**Computed Young's modulus, elastic constant C11 and bulk modulus for crystals of space group P31m**

The values in this table come from MACE-MPA-0 calculations in MACE and cover the Young's modulus, elastic constant C11 and bulk modulus of 8 crystals of space group P31m.

| crystal | Young's modulus (GPa) | C11 (GPa) | bulk modulus (GPa) |
|---|---|---|---|
| Mg3Si2GeSb6 | 17.94 | 42.68 | 36.56 |
| Na2SeO | 20.34 | 35.73 | 18.96 |
| Mg3Si2GeAs6 | 35.46 | 53.38 | 43.02 |
| Mg3Si2GeP6 | 43.00 | 63.80 | 52.85 |
| Al6As3P2N | 89.37 | 125.69 | 86.39 |
| Mg3Si2GeN6 | 120.65 | 209.95 | 128.43 |
| Ta5SiC6 | 172.29 | 272.57 | 212.98 |
| V5Mn5Si6 | 236.27 | 298.66 | 156.51 |

In general, the elastic constant C11 rises with the Young's modulus, although not in every case. The tendency does not hold between Na2SeO and Mg3Si2GeSb6: the Young's modulus is 20.34 GPa for Na2SeO and 17.94 GPa for Mg3Si2GeSb6, but the elastic constant C11 is 35.73 GPa for Na2SeO and 42.68 GPa for Mg3Si2GeSb6, so Na2SeO has the lower elastic constant C11. The highest Young's modulus belongs to V5Mn5Si6 (236.27 GPa), the lowest to Mg3Si2GeSb6 (17.94 GPa). Averaged over the 4 crystals that contain germanium, the Young's modulus is 54.26 GPa, compared with 129.57 GPa for the rest.